## Calculated change in volume per atom, density of states near the Fermi level and substitution energy for point defects in crystals that contain titanium

This table gives calculated values of the change in volume per atom, density of states near the Fermi level and substitution energy for 9 point defects in crystals that contain titanium, obtained with r2SCAN in the unnamed code.

| crystal | crystal structure | defect | change in volume (%) | DOS within 0.4 eV of the Fermi level (states/eV per atom) | substitution energy (eV) |
|---|---|---|---|---|---|
| Ti3Mn8Al | P3m1 | Zr-doped, cell of 36 atoms | 1.24 | 1.055 | 0.4 |
| Ti2Pd | I4/mmm | Ag-doped, cell of 27 atoms | 0.80 | 0.709 | 1.5 |
| Ti2In5 | P4/mbm | Hf-doped, cell of 28 atoms | 1.09 | 0.614 | 0.0 |
| Ti4TaAl2C3 | R3m | Cl-doped, cell of 40 atoms | 1.20 | 0.359 | 1.5 |
| TiAlCo2 | Heusler | Ga-doped, cell of 32 atoms | −0.05 | 0.357 | 0.4 |
| TiAl10Mo | R-3 | Sn-doped, cell of 48 atoms | 1.08 | 0.355 | 0.9 |
| TiNb2MoSi8 | C222 | In-doped, cell of 24 atoms | 2.81 | 0.354 | 1.5 |
| TiTaSi4 | F222 | V-doped, cell of 36 atoms | −0.71 | 0.286 | 0.7 |
| TiCoNiSi6 | P3m1 | Ru-doped, cell of 36 atoms | 1.64 | 0.277 | 0.7 |

No crystal in the table exceeds the density of states near the Fermi level of Zr-doped Ti3Mn8Al, which is 1.055 states/eV per atom, and none falls below that of Ru-doped TiCoNiSi6, which is 0.277 states/eV per atom. Sorted by substitution energy, the crystals show no systematic order in density of states near the Fermi level. Among the 3 crystals that contain silicon, the density of states near the Fermi level averages 0.306 states/eV per atom, and among the others it averages 0.575 states/eV per atom. Here the defects are neutral. In computing their energies, atoms are taken from or returned to the pure elements.